For 7 crystals of two elements, the density and volume per atom were calculated with revPBE using SIESTA, and the results are collected in the following table. The mean atomic mass in the table is not a result of the calculations but follows from the formula.

```
crystal,structure,density (g/cm³),volume per atom (Å³),mean atomic mass (u)
GeO2,P4_12_12,3.6,15.976,34.9
Si3Sn,Pmma,3.5,24.243,50.7
FeNi,P4/mmm,8.1,11.675,57.3
Zn5Sb,R32,6.2,20.125,74.8
YCu,CsCl type,6.0,21.109,76.2
Cu3Pt,Cu3Au type,12.1,13.244,96.4
PdPt,I4_1/amd,16.1,15.596,150.8
```

In most cases, a crystal with a higher density has a smaller volume per atom. Against this trend, PdPt has a higher density than FeNi (16.1 g/cm³ and 8.1 g/cm³), but a volume per atom that is larger, 15.596 Å³ as opposed to 11.675 Å³. Although PdPt has the larger volume per atom, it is the denser of the two. The reason is that its atoms are heavier on average, with a mean atomic mass of 150.8 u against 57.3 u for FeNi, and density is mean atomic mass divided by volume per atom. The volume per atom spans from 11.675 Å³ for FeNi up to 24.243 Å³ for Si3Sn.